## Calculated minimum direct gaps of crystals of three elements

This table gives minimum direct gaps for 11 crystals of three elements. The values are not measured. They were calculated with PBE, using ABINIT. The structures used here are not relaxed with the same method. They were relaxed earlier with PBEsol. The column with the mean atomic mass was not calculated. It is obtained from the formula of each crystal.

| crystal | minimum direct gap (eV) | mean atomic mass (u) |
|---|---|---|
| BaIF (half-Heusler) | 4.937 | 94.4 |
| ZrSiO4 (F-43m) | 4.937 | 30.6 |
| BaZrO3 (cubic perovskite) | 3.430 | 55.3 |
| Al4InN5 (R-3m) | 3.246 | 29.3 |
| GaAlN2 (Pmn2_1) | 2.977 | 31.2 |
| Cs2TiCl6 (Fm-3m) | 2.297 | 58.5 |
| Sr2SbCl (P3m1) | 1.310 | 83.1 |
| VAlO4 (P-42_1m) | 1.024 | 23.7 |
| Al5GaSb6 (P3m1) | 0.550 | 77.9 |
| InAlSb2 (P3m1) | 0.443 | 96.3 |
| Al2SbP (R3m) | 0.416 | 51.7 |

In this table, the minimum direct gap and the mean atomic mass show no clear relation. If we take the 4 crystals that contain antimony, their average minimum direct gap is 0.680 eV. The remaining crystals average 3.264 eV.